### Density and lattice parameter a calculated for crystals of space group P-43m that contain carbon

The following table contains calculated values of density and lattice parameter a for 16 crystals of space group P-43m that contain carbon. The calculations were carried out in CP2K with PBE.

| crystal | density (g/cm³) | a (Å) |
|---|---|---|
| Si5C3 | 2.9 | 4.66 |
| Si4GeC3 | 3.6 | 4.69 |
| Sn3C5 | 6.4 | 4.75 |
| HfSn3C4 | 7.3 | 5.11 |
| Si3C5 | 3.2 | 4.20 |
| Ga4C | 5.7 | 4.38 |
| GeC7 | 4.5 | 3.87 |
| Hf3SnC4 | 9.0 | 5.06 |
| Ge3C5 | 5.5 | 4.37 |
| SiSn3C4 | 6.0 | 4.92 |
| Si4Ge3C | 3.8 | 5.30 |
| Ge5C3 | 5.5 | 4.93 |
| SiC7 | 3.4 | 3.81 |
| Ta3SiC4 | 9.8 | 4.72 |
| Si7C | 2.5 | 5.19 |
| Ge7C | 5.2 | 5.50 |

Of all crystals in the table, Ge7C has the largest lattice parameter a, 5.50 Å, while SiC7 has the smallest lattice parameter a, 3.81 Å. From these values, no clear connection between lattice parameter a and density can be drawn. The lattice parameter a of Si5C3 (4.66 Å) is close to that of Ta3SiC4 (4.72 Å). Their density, however, differs clearly, with 2.9 g/cm³ for Si5C3 against 9.8 g/cm³ for Ta3SiC4. A single element is replaced by the next one down its group in the series Si3C5 4.20 Å, Ge3C5 4.37 Å, Sn3C5 4.75 Å. At each step, the lattice parameter a rises.